Calculations with rev-vdW-DF2 in Quantum ESPRESSO 7.5 gave the formation energy, volume per atom and density of the 14 crystals that contain zirconium listed here.

```
crystal,structure,formation energy (eV/atom),volume per atom (Å³),density (g/cm³)
ZrH4,C2/c,0.6204,97.001,0.326
ZrH4,Cmcm,-0.1848,9.996,3.165
ZrTi2S6,P-3m1,-1.5330,20.071,3.487
ZrSnS4,P2/m,-1.0431,22.902,4.087
ZrSn2S6,P-3m1,-0.9086,22.852,4.207
ZrSiC2,R3m,0.3191,14.052,4.234
ZrMoS4,P-6m2,-1.1911,19.967,4.372
Zr2Sn3Se5S5,P3m1,-0.8857,24.487,4.945
ZrBeTeC,R3m,0.2461,16.723,5.954
Zr2HfNbSe8,P2/m,-1.2112,24.158,6.218
Zr2TiWSe8,C2/m,-1.0085,22.722,6.370
ZrGe2PbTe5,P3m1,-0.3871,30.553,6.532
Zr3Te4,R-3m,-0.6410,28.270,6.579
Zr2WSnTe8,P3m1,-0.3878,29.221,7.131
```

- The formation energy ranged from -1.5330 eV/atom for ZrTi2S6 to 0.6204 eV/atom for ZrH4 (C2/c).
- In these data, the formation energy did not follow the volume per atom in any recognisable way.
- For the 5 crystals that contain sulfur, the mean formation energy came to -1.1123 eV/atom. The remaining crystals averaged -0.2928 eV/atom.